**Computed electronic permittivity and volume per atom of crystals of four elements**

The table lists electronic permittivity and volume per atom for 11 crystals of four elements. I calculated all values with PBEsol in Quantum ESPRESSO.

\begin{tabular}{lrrr}
\hline
crystal & structure & electronic relative permittivity & volume per atom (Å³) \\
\hline
YScIn2N4 & Pmm2 & 9.3 & 12.6 \\
Sc2AlInN4 & I-4m2 & 8.6 & 10.9 \\
NaTiCuN2 & P-4m2 & 7.7 & 13.7 \\
BaTi2PbO6 & R3m & 6.8 & 12.5 \\
BaSrTi2O6 & Fm-3m & 6.5 & 12.2 \\
MgZn2CdS4 & P3m1 & 5.6 & 21.3 \\
Sr2ZrTiO6 & P4mm & 5.1 & 13.1 \\
Ba2CaTeO6 & I4/m & 4.0 & 14.8 \\
RbKPtCl6 & F-43m & 3.4 & 26.1 \\
Cs2SrV4O12 & P4/mmm & 3.3 & 18.3 \\
Cs2NaYCl6 & Fm-3m & 2.8 & 30.3 \\
\hline
\end{tabular}

The electronic permittivity is highest for YScIn2N4, with 9.3, and lowest for Cs2NaYCl6, with 2.8. Crystals with a higher electronic permittivity mostly have a smaller volume per atom. One exception: YScIn2N4 has a higher electronic permittivity than BaSrTi2O6, 9.3 against 6.5, but its volume per atom is larger, 12.6 Å³ against 12.2 Å³. I split the table: 3 crystals contain nitrogen, with a mean electronic permittivity of 8.5. The rest have a mean of 4.7.